The table below lists the density of states near the Fermi level and density of 10 crystals that contain aluminium, calculated with PBEsol in Quantum ESPRESSO.

```json
[
  {"crystal": "Sc3AlC (Pm-3m)", "DOS within 0.2 eV of the Fermi level (states/eV per atom)": 0.226, "density (g/cm³)": 3.24},
  {"crystal": "TiAl2 (Cmmm)", "DOS within 0.2 eV of the Fermi level (states/eV per atom)": 0.427, "density (g/cm³)": 3.63},
  {"crystal": "AlSbP2F2 (P2/m)", "DOS within 0.2 eV of the Fermi level (states/eV per atom)": 0.270, "density (g/cm³)": 3.68},
  {"crystal": "Ti3VAl2N2 (P3m1)", "DOS within 0.2 eV of the Fermi level (states/eV per atom)": 0.540, "density (g/cm³)": 4.60},
  {"crystal": "AlFeAs2Se6 (R3m)", "DOS within 0.2 eV of the Fermi level (states/eV per atom)": 0.537, "density (g/cm³)": 4.70},
  {"crystal": "Zr2AlN3 (I4/mmm)", "DOS within 0.2 eV of the Fermi level (states/eV per atom)": 0.199, "density (g/cm³)": 6.39},
  {"crystal": "TiAlNiRu (P4mm)", "DOS within 0.2 eV of the Fermi level (states/eV per atom)": 0.358, "density (g/cm³)": 7.42},
  {"crystal": "Al4Ni3Pt (Cmmm)", "DOS within 0.2 eV of the Fermi level (states/eV per atom)": 0.372, "density (g/cm³)": 8.04},
  {"crystal": "TaAlNi (Cmmm)", "DOS within 0.2 eV of the Fermi level (states/eV per atom)": 0.781, "density (g/cm³)": 10.44},
  {"crystal": "Al2RhIr (Heusler)", "DOS within 0.2 eV of the Fermi level (states/eV per atom)": 0.305, "density (g/cm³)": 10.94}
]
```

The highest density of states near the Fermi level in the table was found for TaAlNi, at 0.781 states/eV per atom. The lowest density of states near the Fermi level was that of Zr2AlN3, at 0.199 states/eV per atom. In this table, the density of states near the Fermi level and the density showed no clear relation to each other.